This table gathers maximum shift of a host atom and outward shift of the neighbours for 14 point defects in crystals that contain arsenic. All of them came from PET-OMat-S calculations run in UPET.

<table>
<tr><th>crystal</th><th>crystal structure</th><th>defect</th><th>max. shift of a host atom (Å)</th><th>mean outward shift of neighbours (Å)</th></tr>
<tr><td>AlGa3Sb2As2</td><td>Pmm2</td><td>Sb-on-Al antisite (next to 4 Sb), cell of 32 atoms</td><td>0.33</td><td>0.23</td></tr>
<tr><td>AlIn2SbAs2</td><td>P3m1</td><td>Sb-on-Al antisite, cell of 24 atoms</td><td>0.26</td><td>0.21</td></tr>
<tr><td>Al2InAs2P</td><td>P3m1</td><td>In-on-P antisite, cell of 54 atoms</td><td>0.36</td><td>0.21</td></tr>
<tr><td>Ga3InAsP3</td><td>P3m1</td><td>As-on-Ga antisite (next to 3 As and 1 P), cell of 32 atoms</td><td>0.12</td><td>0.10</td></tr>
<tr><td>In6SbAs5</td><td>P3m1</td><td>Sb-on-In antisite (site 6 of 6), cell of 36 atoms</td><td>0.11</td><td>0.10</td></tr>
<tr><td>In7Sb2As5</td><td>Immm</td><td>In vacancy (site 2 of 4), cell of 27 atoms</td><td>0.28</td><td>0.09</td></tr>
<tr><td>NaMgAs</td><td>P4/nmm</td><td>Mg-on-Na antisite, −2.4% biaxial strain in the (001) plane, cell of 24 atoms</td><td>0.09</td><td>-0.02</td></tr>
<tr><td>GaIn3As3P</td><td>Pmm2</td><td>As-on-In antisite (site 1 of 3), cell of 32 atoms</td><td>0.03</td><td>-0.03</td></tr>
<tr><td>GaAlAs2</td><td>P3m1</td><td>Al vacancy (site 1 of 2), +2.4% biaxial strain in the (0001) plane, cell of 31 atoms</td><td>0.20</td><td>-0.05</td></tr>
<tr><td>NaZnAs</td><td>P4/nmm</td><td>Na vacancy, cell of 23 atoms</td><td>0.09</td><td>-0.05</td></tr>
<tr><td>Ga4In2AsP5</td><td>Pm</td><td>P vacancy (site 5 of 5), cell of 23 atoms</td><td>0.41</td><td>-0.05</td></tr>
<tr><td>GaInAsP</td><td>C222</td><td>P-on-As antisite, −2.4% biaxial strain in the (110) plane, cell of 32 atoms</td><td>0.07</td><td>-0.06</td></tr>
<tr><td>Al3Ga3As4P2</td><td>P3m1</td><td>Ga vacancy (site 2 of 3), cell of 35 atoms</td><td>0.25</td><td>-0.22</td></tr>
<tr><td>AlTlAsP</td><td>P3m1</td><td>Tl vacancy, cell of 35 atoms</td><td>0.74</td><td>-0.52</td></tr>
</table>

Knowing the outward shift of the neighbours of a crystal here said little about its maximum shift of a host atom. Among these crystals, the Sb-on-Al antisite in AlGa3Sb2As2 had the largest outward shift of the neighbours, at 0.23 Å, and the Tl vacancy in AlTlAsP the smallest, at -0.52 Å.